### Calculated values of mean nearest-neighbour distance, bulk modulus, longitudinal speed of sound and Poisson's ratio for crystals of space group C2/m that contain cobalt

Using SevenNet with SevenNet-0, the mean nearest-neighbour distance, bulk modulus, longitudinal speed of sound and Poisson's ratio were calculated for 14 crystals of space group C2/m that contain cobalt, and the table below presents them side by side.

```
crystal     mean nearest-neighbour distance (Å)  bulk modulus (GPa)  longitudinal speed of sound (km/s)  Poisson's ratio
Na3Ti2CoO6                               2.1016                99.8                                 6.3             0.30
FeCo4                                    2.4700               186.6                                 5.5             0.35
In2Co3Bi2                                2.6336                95.0                                 3.6             0.36
Co2NiPt3                                 2.6363               228.4                                 4.6             0.36
Na3TiCo2O6                               2.1055                87.9                                 5.4             0.36
Co3NiCu2                                 2.4812               179.0                                 5.3             0.37
FeCo3                                    2.4810               187.5                                 5.4             0.37
Al5Co2Rh3                                2.5162               177.7                                 5.7             0.39
Co3Pd2                                   2.5172               169.4                                 4.7             0.39
Al8Co3                                   2.5488               125.0                                 6.1             0.39
Co2CuRu                                  2.5194               179.8                                 4.8             0.41
Al3CoIr2                                 2.5336               198.3                                 4.6             0.43
CoW7                                     2.6618               301.7                                 4.4             0.45
Co2NiRuSi8                               2.3159               150.2                                 5.7             0.45
```

As a tendency, the crystals whose mean nearest-neighbour distance is larger show a lower longitudinal speed of sound, even if a few do not fit. Compare Al8Co3 with Co3NiCu2: Al8Co3 has the larger mean nearest-neighbour distance, 2.5488 Å against 2.4812 Å, while its longitudinal speed of sound of 6.1 km/s is higher than the 5.3 km/s of Co3NiCu2. Of all the crystals in the table, CoW7 has the largest mean nearest-neighbour distance, at 2.6618 Å, whereas Na3Ti2CoO6 has the smallest mean nearest-neighbour distance, at 2.1016 Å. Calculations of this kind do not show whether all of these crystals can actually be made, and some of them exist only on paper.